Minimum direct gap and electron affinity calculated for films with (11-20) faces

For 14 films with (11-20) faces we have calculated the minimum direct gap and electron affinity with PBE0@PBE, using GPAW, and the results are collected in the following table. A word on the structures: they were relaxed with PBEsol before the calculations reported here.

| crystal | crystal structure | film | minimum direct gap (eV) | electron affinity (eV) |
|---|---|---|---|---|
| Al2GaAs2P(11-20) | P3m1 | 5.9 Å | 1.77 | 4.5 |
| AlBAs2(11-20) | R3m | 7.4 Å | 2.36 | 3.8 |
| NaSbTe2(11-20) | R-3m | 6.5 Å | 1.10 | 3.7 |
| InBSbP(11-20) | P3m1 | 3.9 Å | 2.17 | 3.7 |
| AlInAs2(11-20) | R3m | 12.5 Å | 2.41 | 3.5 |
| Mg3P2(11-20) | P-3m1 | 6.2 Å | 1.99 | 3.4 |
| GaAlN2(11-20) | R3m | 4.7 Å | 3.39 | 3.3 |
| Ge3TeSeS(11-20) | P3m1 | 4.0 Å | 2.35 | 3.3 |
| LiInO2(11-20) | R-3m | 7.9 Å | 3.78 | 3.3 |
| Ga2AsP(11-20) | P3m1 | 7.8 Å | 3.12 | 3.2 |
| MgCdS2(11-20) | P3m1 | 4.1 Å | 4.64 | 2.9 |
| Al2O3(11-20) | R-3 | 7.2 Å | 6.11 | 2.9 |
| Li4PCl(11-20) | R-3m | 10.5 Å | 2.70 | 2.2 |
| AlGaB2N4(11-20) | P3m1 | 7.2 Å | 4.16 | 2.1 |

The minimum direct gap spans a range from 1.10 eV for NaSbTe2(11-20) up to 6.11 eV for Al2O3(11-20). On the whole, the minimum direct gap is smaller where the electron affinity is larger. This is a tendency, not a strict law.

Exceptions exist, and AlBAs2(11-20) and Mg3P2(11-20) provide one. Although AlBAs2(11-20) has the larger electron affinity of the two, 3.8 eV against 3.4 eV, its minimum direct gap of 2.36 eV is larger than that of Mg3P2(11-20), 1.99 eV. The same kind of exception appears when LiInO2(11-20) is set beside Li4PCl(11-20). Here LiInO2(11-20) has the larger electron affinity (3.3 eV, compared with 2.2 eV), and yet its minimum direct gap is larger (3.78 eV, compared with 2.70 eV).